For 10 crystals of space group Cmmm we computed the density and Poisson's ratio with EAM in LAMMPS, and the results are collected in the table.

| crystal | density (g/cm³) | Poisson's ratio |
|---|---|---|
| Fe6Co5Ni | 8.358 | 0.340 |
| Ni2PdPt | 13.639 | 0.371 |
| CoNiCu2 | 8.924 | 0.298 |
| Co2PdPt | 13.443 | 0.365 |
| Co2NiPd | 9.614 | 0.343 |
| Fe5Ni | 8.127 | 0.313 |
| CoAg | 9.687 | 0.360 |
| AgPd3 | 11.690 | 0.384 |
| Fe2Co3Pt | 11.705 | 0.345 |
| CoNiPd2 | 10.428 | 0.354 |

Crystals with a higher density tend to have a higher Poisson's ratio as well, though this is not a strict rule. An example that breaks the trend is Co2PdPt, which has a higher density than AgPd3 (13.443 g/cm³ and 11.690 g/cm³) but a Poisson's ratio that is lower (0.365 and 0.384). In the Poisson's ratio column the two ends are AgPd3 and CoNiCu2: AgPd3 has the highest Poisson's ratio with 0.384, and CoNiCu2 the lowest Poisson's ratio with 0.298. The 5 crystals that contain palladium have a mean Poisson's ratio of 0.363, the others one of 0.331.